This table holds calculated volume per atom and formation energy for 12 crystals that contain zinc. The method was SevenNet-0, and the program was SevenNet. Unlike the other columns, mean atomic mass is taken from the formula, not calculated.

```
crystal,volume per atom (Å³),mean atomic mass (u),formation energy (eV/atom)
TiZn2 (P6_3/mmc),15.222,59.54,-0.2129
ZnCdSe2 (Cm),26.694,83.93,-0.6612
Ca3ZnF8 (Pm-3m),13.176,28.13,-3.4469
ZnCoTe2 (R3m),26.291,94.88,-0.1835
Zn2CdP2 (P-42m),20.644,61.02,0.0157
TiZnO3 (R-3),10.690,32.25,-2.4211
ZnHgO2 (P-4m2),15.213,74.49,-0.8152
Mg3ZnS3O (Amm2),17.099,31.31,-1.4490
MgZn2Te3 (Pmm2),31.128,89.64,-0.6276
Zn3Sn2O5 (R3m),14.988,51.36,-1.2299
Zn3Te2Se (Imm2),27.515,88.39,-0.5554
ZnAl4CdO8 (Amm2),9.379,29.55,-2.4339
```

Volume per atom ranges from 9.379 Å³ for ZnAl4CdO8 to 31.128 Å³ for MgZn2Te3. A larger volume per atom tends to go with a higher mean atomic mass, though not without exceptions. Mg3ZnS3O and ZnHgO2 go against this tendency. The volume per atom of Mg3ZnS3O is 17.099 Å³ and that of ZnHgO2 is 15.213 Å³, but the mean atomic mass of Mg3ZnS3O, 31.31 u, is lower than that of ZnHgO2, 74.49 u. The tendency likewise fails for Zn3Te2Se against ZnCoTe2: a larger volume per atom (27.515 Å³ against 26.291 Å³) goes with a lower mean atomic mass (88.39 u against 94.88 u). The volume per atom averages 28.311 Å³ among the 3 crystals that contain tellurium and 15.901 Å³ among the rest.